For this exercise we calculated the minimum direct gap and effective electron mass of 15 crystals of space group Pm with GLLB-SC, using GPAW, and collected the results in the table. Before the calculations, all structures were relaxed with a different method, PBE. No calculation is behind the mean atomic mass. The formula of each crystal determines it.

```
crystal,minimum direct gap (eV),mean atomic mass (u),electron mass (mₑ)
ZrSi5N8,4.70,25,1.129
Zr3Si3N8,3.77,34,0.750
Na2SbH2Cl,1.68,34,0.268
SiGeSnN4,2.91,39,0.287
MgZn3SeS3,3.35,49,0.199
SiGePbN4,1.45,52,0.263
Hf3Si3N8,4.01,52,0.589
AlIn3N4,1.03,53,0.108
ScGa2BAs4,0.59,62,0.082
Ge2TeS,0.71,76,0.251
Zn4Te2SeS,0.89,78,0.123
Ge3SnTe2SeS,1.34,88,0.384
Cd3PbSe2S2,2.16,96,0.213
MgZn2CdTe4,1.70,97,0.117
Pb4TeSe2S,2.04,143,0.556
```

Of the crystals in the table, ZrSi5N8 has the largest effective electron mass, 1.129 mₑ, and ScGa2BAs4 has the smallest, 0.082 mₑ. In most cases, the crystal with the larger effective electron mass also has the larger minimum direct gap. The tendency does not hold for Ge3SnTe2SeS and MgZn3SeS3. The effective electron mass of Ge3SnTe2SeS is larger, 0.384 mₑ against 0.199 mₑ, but its minimum direct gap, 1.34 eV, is smaller than that of MgZn3SeS3, 3.35 eV. One more exception: the effective electron mass is larger for Ge2TeS (0.251 mₑ) than for MgZn2CdTe4 (0.117 mₑ), but the minimum direct gap of Ge2TeS, 0.71 eV, is smaller than the 1.70 eV found for MgZn2CdTe4. Averaged over the 5 crystals that contain silicon, the effective electron mass is 0.604 mₑ. For the remaining crystals the average is 0.230 mₑ.